# Exercise on point defects in crystals that contain indium: maximum gap near the Fermi level and change in volume per atom

For this exercise we calculated the maximum gap near the Fermi level and change in volume per atom of 10 point defects in crystals that contain indium with r2SCAN+D3(BJ), using VASP, and collected the results in the table.

```
crystal      crystal structure                      defect  max. gap near the Fermi level (eV)  change in volume (%)
InSe                       R3m                    7.14% Ir                               0.998                 −5.57
In2O3                     Pbcn                    12.5% Ga                               1.690                 −3.27
Ga3InTe2Se2               P3m1   P-doped, cell of 32 atoms                               0.642                 −1.64
Ga2In2Se3S                P3m1  Mn-doped, cell of 32 atoms                               0.844                 −1.18
GaIn3Se4                  P3m1                    8.33% Si                               0.665                 −0.79
GaIn3Te2Se2               P3m1  Sb-doped, cell of 32 atoms                               0.243                 −0.79
In6Te3Se2S                P3m1                    5.56% Cd                               0.298                 −0.72
Ga3In5Se5S3                 Cm                      20% Cd                               0.431                 −0.42
In2SeS                      Pm  Sb-doped, cell of 32 atoms                               0.563                  1.56
GaInS2                   P-3m1                      25% As                               0.325                  2.67
```

The maximum gap near the Fermi level ranges from 0.243 eV for Sb-doped GaIn3Te2Se2 to 1.690 eV for In2O3 with 12.5% Ga. Crystals with a larger change in volume per atom mostly have a smaller maximum gap near the Fermi level, although this is a tendency rather than a strict rule.

The tendency does not hold for Sb-doped In2SeS and Sb-doped GaIn3Te2Se2. The change in volume per atom of Sb-doped In2SeS is larger, 1.56 % against −0.79 %, but its maximum gap near the Fermi level, 0.563 eV, is larger than that of Sb-doped GaIn3Te2Se2, 0.243 eV. Among the crystals that contain tellurium, 3 in number, the maximum gap near the Fermi level averages 0.394 eV. The other crystals average 0.788 eV.